We consider 6 crystals of three elements. Their shear modulus and mean nearest-neighbour distance were computed in UPET 0.3.1 at the PET-OMat-S+D3(BJ) level and are listed below.

| crystal | structure | shear modulus (GPa) | mean nearest-neighbour distance (Å) |
|---|---|---|---|
| Sb4Te5Se | C2/m | 16.08 | 3.006 |
| Bi3SbTe6 | C2/m | 17.77 | 3.050 |
| Bi7SbTe12 | R3m | 17.79 | 3.075 |
| SnSO | P2_13 | 21.62 | 2.307 |
| Hf3Si3N8 | Imm2 | 47.79 | 1.813 |
| SiGeO4 | Cmmm | 148.40 | 1.813 |

The mean nearest-neighbour distance and the shear modulus tend to move in opposite directions. Where the mean nearest-neighbour distance is larger, the shear modulus is mostly lower. Compare Bi7SbTe12 and Sb4Te5Se. The mean nearest-neighbour distance of Bi7SbTe12 is larger, at 3.075 Å against 3.006 Å. Yet its shear modulus is higher: 17.79 GPa against 16.08 GPa. The shear modulus spans a range from 16.08 GPa for Sb4Te5Se to 148.40 GPa for SiGeO4.